# Table of band gaps for crystals that contain scandium

The table below lists the band gaps of 7 crystals that contain scandium, calculated with LDA in CP2K 2026.2. The geometries were not optimized with the present method. They had been relaxed with PBEsol in advance. The column for mean atomic mass requires no calculation, since it is determined by the chemical formula.

| crystal | mean atomic mass (u) | band gap (eV) |
|---|---|---|
| Sc2SbAs (P4/mmm) | 71.6 | 0.0 |
| Sc2InBiN4 (P4/mmm) | 58.7 | 0.0 |
| Sc4AlGaN6 (P4/nmm) | 30.0 | 0.2 |
| Y6ScInN8 (R-3m) | 50.3 | 0.3 |
| Y2Sc2InN5 (R3m) | 45.3 | 0.5 |
| ScB4N5 (R3m) | 15.8 | 1.3 |
| Sc2Al2InN5 (C2/m) | 32.9 | 1.7 |

The band gap and the mean atomic mass show a broad tendency to run in opposite directions. Crystals with a larger band gap mostly have a lower mean atomic mass. Against this tendency, Y2Sc2InN5 has a larger band gap than Sc4AlGaN6 (0.5 eV and 0.2 eV) but a higher mean atomic mass (45.3 u and 30.0 u).